With VASP, the density, density of states near the Fermi level and volume per atom were computed at the r2SCAN level for 13 crystals that contain gallium, which are collected in the following table.

| crystal | structure | density (g/cm³) | DOS within 0.2 eV of the Fermi level (states/eV per atom) | volume per atom (Å³) |
|---|---|---|---|---|
| SrAlGa | P-6m2 | 3.81 | 0.441 | 26.8 |
| CaGa2H2 | P-3m1 | 4.22 | 0.043 | 14.3 |
| CaGa2 | P6_3/mmc | 4.73 | 0.093 | 21.0 |
| SrGa2H2 | P-3m1 | 4.85 | 0.036 | 15.7 |
| Ga3As2N | Imm2 | 5.63 | 0.013 | 18.3 |
| Ga2AsN | P3m1 | 5.66 | 0.104 | 16.7 |
| GaInSe3 | I4/mcm | 5.86 | 0.332 | 23.9 |
| GaInTe2 | P4/mmm | 6.53 | 0.430 | 27.9 |
| GaInTe2 | R-3m | 6.57 | 0.429 | 27.8 |
| HfTi5Ga4 | P4/m | 6.92 | 1.022 | 16.7 |
| GaMo | P2_13 | 8.92 | 0.667 | 15.4 |
| Hf3Ga2Cu4 | P-62m | 11.08 | 0.452 | 15.5 |
| GaRu3 | Cu3Au type | 11.23 | 1.411 | 13.8 |

The density of states near the Fermi level ranges from 0.013 states/eV per atom for Ga3As2N to 1.411 states/eV per atom for GaRu3. Crystals with a higher density tend to have a higher density of states near the Fermi level as well.

One deviation is found for Ga3As2N and SrAlGa. The density is 5.63 g/cm³ for Ga3As2N and 3.81 g/cm³ for SrAlGa, while the density of states near the Fermi level is 0.013 states/eV per atom and 0.441 states/eV per atom, so the density of states near the Fermi level of Ga3As2N is lower despite its higher density. A further exception is found for Hf3Ga2Cu4 and HfTi5Ga4: the density of Hf3Ga2Cu4 is higher (11.08 g/cm³ against 6.92 g/cm³), yet its density of states near the Fermi level is lower (0.452 states/eV per atom against 1.022 states/eV per atom). Although the density is almost equal for Hf3Ga2Cu4 and GaRu3, at 11.08 g/cm³ and 11.23 g/cm³, the density of states near the Fermi level differs markedly: 0.452 states/eV per atom for Hf3Ga2Cu4 against 1.411 states/eV per atom for GaRu3.